### Crystals that contain calcium: density and degree of spin polarisation near the Fermi level

We compute the density and degree of spin polarisation near the Fermi level of 9 crystals that contain calcium with PBEsol, using VASP, and collect the results in the table.

| crystal | density (g/cm³) | degree of spin polarisation (%) |
|---|---|---|
| Ca2CeWS6 (P4/mmm) | 4.08 | 11 |
| SrCaCo4As4 (C2/m) | 6.67 | 17 |
| CaRuO3 (I4/mcm) | 5.56 | 27 |
| CaZrRu2O6 (R32) | 6.58 | 39 |
| CaCoAgAs2 (I-4m2) | 6.54 | 49 |
| CaFePb2O4 (Pmmm) | 7.80 | 54 |
| Ca2CdNiO6 (P4/mmm) | 4.70 | 62 |
| Ca2FeO3 (Immm) | 4.20 | 78 |
| Ca2RuSnO6 (I4/m) | 5.48 | 100 |

The table places CaFePb2O4 at the top in density, with 7.80 g/cm³, and Ca2CeWS6 at the bottom, with 4.08 g/cm³. Across the table, the density gives no clear guide to the degree of spin polarisation near the Fermi level. The density barely separates CaRuO3 (5.56 g/cm³) from Ca2RuSnO6 (5.48 g/cm³), yet their degree of spin polarisation near the Fermi level differs clearly, at 27 % and 100 %.

Such calculations cannot settle whether each crystal here can be made, and a few of them exist only on paper.